### Calculated effective electron mass and band gap for a set of crystals that contain oxygen

We report effective electron mass and band gap of 11 crystals that contain oxygen, all computed with MS2 using GPAW. Before these calculations, each structure was relaxed with PBEsol.

```json
[
  {"crystal": "CsRbO2", "structure": "Imm2", "electron mass (mₑ)": 0.62, "band gap (eV)": 2.33},
  {"crystal": "KLi2CuO2", "structure": "I4mm", "electron mass (mₑ)": 0.97, "band gap (eV)": 2.94},
  {"crystal": "HfGeO4", "structure": "P-4m2", "electron mass (mₑ)": 0.25, "band gap (eV)": 1.34},
  {"crystal": "SiO2", "structure": "P3_221", "electron mass (mₑ)": 0.49, "band gap (eV)": 6.25},
  {"crystal": "GeTeO4", "structure": "Cmmm", "electron mass (mₑ)": 0.84, "band gap (eV)": 0.47},
  {"crystal": "Cu2O", "structure": "Pn-3m", "electron mass (mₑ)": 0.99, "band gap (eV)": 0.72},
  {"crystal": "ZnGa4CdO8", "structure": "F-43m", "electron mass (mₑ)": 0.21, "band gap (eV)": 2.12},
  {"crystal": "SnSiO4", "structure": "I-4", "electron mass (mₑ)": 0.59, "band gap (eV)": 3.67},
  {"crystal": "ZnTeO4", "structure": "F-43m", "electron mass (mₑ)": 0.28, "band gap (eV)": 2.08},
  {"crystal": "ZrHfO4", "structure": "Pban", "electron mass (mₑ)": 0.86, "band gap (eV)": 4.61},
  {"crystal": "In2PbO4", "structure": "Ama2", "electron mass (mₑ)": 0.85, "band gap (eV)": 2.48}
]
```

Among these crystals, SiO2 shows the largest band gap and GeTeO4 the smallest, with 6.25 eV and 0.47 eV. Across the table, the band gap gives little indication of the effective electron mass.